# Calculated distance to the site's neighbours and change in volume per atom for silicon-doped crystals

The table below lists distance to the site's neighbours and change in volume per atom for 14 silicon-doped crystals, all calculated with MACE-MPA-0 in MACE 0.3.16.

| crystal | crystal structure | defect | mean distance to neighbours (Å) | change in volume (%) |
|---|---|---|---|---|
| Li4La2InTl | R-3m | Si-doped, cell of 32 atoms | 3.04 | -1.6 |
| GaAg3 | Cu3Au type | Si-doped, cell of 32 atoms | 2.90 | -0.4 |
| Nb | bcc | Si-doped, cell of 32 atoms | 2.85 | -1.4 |
| AlGa4Bi5 | Cm | Si-doped, cell of 30 atoms | 2.73 | -0.4 |
| AlGaInP3 | Imm2 | Si-doped, cell of 30 atoms | 2.48 | 0.4 |
| Sc2InN3 | P-3m1 | Si-doped, cell of 24 atoms | 2.48 | 6.1 |
| Ti4C3 | R-3m | Si-doped, cell of 28 atoms | 2.42 | 3.1 |
| Ga4As3P | Amm2 | Si-doped, cell of 32 atoms | 2.40 | 0.7 |
| BaRh2As2 | I4/mmm | Si-doped, cell of 25 atoms | 2.38 | -0.9 |
| Cs2Tl2Cl3F3 | R3m | Si-doped, cell of 30 atoms | 2.18 | 8.4 |
| Ga2CdS4 | I-4 | Si-doped, cell of 35 atoms | 2.16 | -1.5 |
| B3SbAs2 | Imm2 | Si-doped, cell of 30 atoms | 2.09 | -0.2 |
| Li3PO4 | Pmn2_1 | Si-doped, cell of 32 atoms | 1.65 | 1.8 |
| Li3AlH6 | R-3 | Si-doped, cell of 40 atoms | 1.64 | -0.7 |

The change in volume per atom is largest for Si-doped Cs2Tl2Cl3F3, at 8.4 %, and smallest for Si-doped Li4La2InTl, at -1.6 %. There is no obvious pattern connecting change in volume per atom with distance to the site's neighbours in the table.